# Table of work function and density of states near the Fermi level for films that contain gallium

The table lists the work function and density of states near the Fermi level of 9 films that contain gallium. All values were calculated with r2SCAN+rVV10 in VASP. Each crystal structure was first relaxed with PBEsol. The present values were calculated afterwards.

```
crystal            crystal structure                     film  work function (eV)  DOS within 0.2 eV of the Fermi level (states/eV per atom)
LiGa4CdIr2(110)                    –   8 Å, Cd at the surface               4.250                                                       0.40
GaPd2(001)                      Pnma                   11.7 Å               4.566                                                       0.38
Mg2Al3Ga5Au5(110)                  –  11 Å, Mg at the surface               4.309                                                       0.36
Ta4GaSe8(001)                  F-43m                   15.5 Å               4.727                                                       0.35
Ga5W2(100)                    P4/mbm                    4.5 Å               4.517                                                       0.34
Al3Ga5Au5Sn2(110)                  –  11 Å, Sn at the surface               4.441                                                       0.34
Al3Ga5In2Au5(110)                  –  11 Å, In at the surface               4.416                                                       0.31
AlGaAu(110)                        –  11 Å, Al at the surface               4.695                                                       0.29
GaBi(110)                zinc blende                    6.7 Å               4.340                                                       0.13
```

A crystal's density of states near the Fermi level gives no clear hint of its work function in this set. The work function ranges from 4.250 eV for LiGa4CdIr2(110) to 4.727 eV for Ta4GaSe8(001).